# Crystals that contain yttrium: band gaps

The table covers 15 crystals that contain yttrium. Their band gaps were not measured but calculated, using PBE as implemented in CP2K. The crystal structures had been relaxed with LDA before these calculations. Unlike the other columns, the mean atomic mass came directly from the formula of each crystal.

```
crystal,structure,mean atomic mass (u),band gap (eV)
YScTa2O8,C2,51.98,3.8
YSc2AlO6,R3,30.18,4.6
RbYAl8,C2/m,39.02,0.0
YScN2,C2/m,40.47,0.0
YInAu4,F-43m,165.27,0.0
Y2HfSiO7,Cm,45.13,4.9
Y2ZrSiO7,Cm,37.19,4.8
YBiCl2O2,Pmm2,66.80,3.6
Cs2YAsSe,P-6m2,101.72,0.2
YMg2,P6_3/mmc,45.84,0.0
YSc4N5,R-3m,33.88,0.0
YGa6Fe6,Immm,64.79,0.0
CsYAl8,C2/m,43.77,0.0
YCoO3,R-3c,39.17,0.4
LuY2ScTa4O16,C2,57.40,3.9
```

No clear connection between the mean atomic mass and the band gap appeared in these data. The mean atomic mass was about the same for Y2HfSiO7 (45.13 u) and YMg2 (45.84 u), while the band gap was not: 4.9 eV for Y2HfSiO7, 0.0 eV for YMg2. Of the crystals in the table, 7 contain oxygen. Their mean band gap was 3.7 eV, against 0.0 eV for the others.